**Table of elastic constant C11, shear modulus and Debye temperature for crystals of three elements**

Each row is one of 9 crystals of three elements. The columns hold the elastic constant C11, shear modulus and Debye temperature. We calculated them in LAMMPS 22 Jul 2025 with EAM.

| crystal | C11 (GPa) | shear modulus (GPa) | elastic Debye temperature (K) |
|---|---|---|---|
| AlPtMo6 (Pm-3) | 407.02 | 103 | 418 |
| Fe2Co3Ni3 (P-4m2) | 193.25 | 60 | 395 |
| Co3Ni2Pd (P3m1) | 277.31 | 64 | 383 |
| Fe4CoNi3 (R3m) | 258.75 | 49 | 359 |
| TiCu4Ag (F-43m) | 158.32 | 47 | 332 |
| Fe5Pd4Pt (P4/mmm) | 278.17 | 56 | 316 |
| Co2NiPt (I4/mmm) | 232.31 | 58 | 310 |
| AlCuAg (P3m1) | 180.59 | 37 | 308 |
| Co3CuAg2 (P3m1) | 203.38 | 42 | 298 |

Compare the elastic constant C11 with the shear modulus. On the whole, a higher elastic constant C11 comes with a higher shear modulus. Compare Fe4CoNi3 with Fe2Co3Ni3. The elastic constant C11 is 258.75 GPa for Fe4CoNi3 and 193.25 GPa for Fe2Co3Ni3. By the tendency, you would expect the opposite of what we find: the shear modulus of Fe4CoNi3 is lower, 49 GPa against 60 GPa. Of all crystals here, AlPtMo6 has the highest elastic constant C11: 407.02 GPa. TiCu4Ag has the lowest elastic constant C11: 158.32 GPa.